The rows hold 9 crystals that contain sulfur. Their band gaps are calculated values, obtained with PBEsol in GPAW. All crystal structures had been relaxed with HSE06 before these calculations. Unlike the other values, mean atomic mass is taken directly from the formula.

```
crystal,band gap (eV),mean atomic mass (u)
CaTiS3 (I4/mcm),0.0,36.8
MgMnCu4Si2S8 (Pm),1.0,40.4
ZnS (P6_3mc),2.0,48.7
ZnS (wurtzite),2.0,48.7
BaTiS4 (C2/c),1.3,52.2
SnS2 (Fd-3m),1.2,60.9
ZnAg2SnS4 (I-42m),0.2,66.0
YInS2 (R3m),0.8,67.0
In6Te2SeS12 (I4/m),1.4,67.0
```

The mean atomic mass does not follow the band gap in any clear way.